Table of minimum direct gap, electron affinity and ionisation energy for films that contain germanium

Calculations with HSE06@PBE in GPAW give the minimum direct gap, electron affinity and ionisation energy of 10 films that contain germanium. The table collects the results. The geometries were not relaxed with the same method. They had been relaxed with PBE in advance.

| crystal | crystal structure | film | minimum direct gap (eV) | electron affinity (eV) | ionisation energy (eV) |
|---|---|---|---|---|---|
| SrCaGe(001) | Pnma | 18.4 Å | 0.4 | 2.24 | 2.66 |
| Ba6SiGeI4(010) | Fdd2 | 7.1 Å | 1.0 | 1.83 | 2.80 |
| Mg2Ge(111) | antifluorite | 7.4 Å | 1.2 | 2.49 | 3.64 |
| GeC(10-10) | wurtzite | 11.3 Å, H-capped | 3.5 | 1.42 | 4.89 |
| Ge2SnTeSe2(11-20) | P3m1 | 8.3 Å | 1.3 | 3.93 | 5.10 |
| Ge2SnTe2Se(010) | Cm | 6.3 Å | 1.4 | 3.90 | 5.12 |
| SiGe(11-20) | P3m1 | 5.9 Å, H-capped | 2.1 | 3.03 | 5.14 |
| GeSiC2(110) | I-42d | 6.4 Å, H-capped | 3.5 | 1.98 | 5.49 |
| GeSe2(110) | I-42d | 6.4 Å | 2.1 | 4.17 | 6.30 |
| Si2GeN4(010) | P2_1/m | 4.5 Å | 1.9 | 5.02 | 6.78 |

Crystals with a higher ionisation energy tend to have a larger minimum direct gap as well. The rule is not strict. Not every pair follows this. Si2GeN4(010) has an ionisation energy of 6.78 eV, and GeC(10-10) one of 4.89 eV. The minimum direct gap of Si2GeN4(010) is smaller, however, at 1.9 eV compared with 3.5 eV.